Band gaps for a set of crystals that contain zirconium

For 16 crystals that contain zirconium, the table gives band gaps. The values come from HSE06@PBE calculations that I run in GPAW. The geometries are those relaxed with PBEsol, a separate step with another method. The column with the mean atomic mass needs no calculation beyond the formula.

```
crystal       structure  band gap (eV)  mean atomic mass (u)
Sr2ZrSnO6          P4mm            4.4                 48.12
Sr3ZrHfSnO9        Amm2            5.7                 53.02
ZrHfO4             Cmmm            5.7                 55.62
NaLaZr2O6          Pmm2            5.4                 44.03
ZrSi5N8            R-3m            3.1                 24.55
ZrO2             Pca2_1            5.9                 41.07
Zr2HfSnO8           I-4            5.5                 50.64
ZrHfSe4          I4_1/a            1.5                 97.60
ZrSnN2             Ima2            2.1                 59.49
ZrNF             P2_1/c            3.6                 41.41
ZrHf3S8            Amm2            1.7                 73.60
Ca2ZrSnO6          Pmm2            4.3                 38.61
Zr2N2O             C2/m            3.1                 45.29
BaSrZr2O6          Pmm2            5.1                 50.34
Zr6SnPbO8F12      F-43m            3.8                 43.90
SrZrO3             P4mm            5.3                 45.37
```

Sorting by mean atomic mass does not bring the band gap into any clear order in this set.